**Minimum direct gap and effective hole mass of crystals of four elements**

Below are the minimum direct gap and effective hole mass of 8 crystals of four elements. We calculated them with r2SCAN+rVV10, using VASP. Structural relaxation was done first, with PBE+D3(BJ), not with the method used for the values here.

| crystal | minimum direct gap (eV) | hole mass (mₑ) |
|---|---|---|
| BiSbS2I2 (Pmn2_1) | 1.915 | 0.562 |
| ScBiTeSe2 (R3m) | 1.272 | 0.234 |
| SbAsTeSe2 (R3m) | 0.406 | 0.095 |
| BiSb3Te2Se4 (Pm) | 0.442 | 0.119 |
| Ga3InTe2Se2 (P3m1) | 0.642 | 0.181 |
| LiNbSb2O6 (P4mm) | 1.325 | 1.034 |
| PtSn2SeS5 (Cm) | 1.335 | 0.505 |
| ScInTeSe2 (R3m) | 1.552 | 0.360 |

LiNbSb2O6 has the largest effective hole mass in the table, at 1.034 mₑ. SbAsTeSe2 has the smallest effective hole mass, at 0.095 mₑ. On the whole, a crystal with a larger effective hole mass also has a larger minimum direct gap. This is a tendency, not a law. Compare LiNbSb2O6 and ScInTeSe2. LiNbSb2O6 has the larger effective hole mass, 1.034 mₑ against 0.360 mₑ. But its minimum direct gap, 1.325 eV, is smaller than the 1.552 eV of ScInTeSe2. For the 5 crystals that contain tellurium, the effective hole mass averages 0.198 mₑ. For all the others it averages 0.700 mₑ.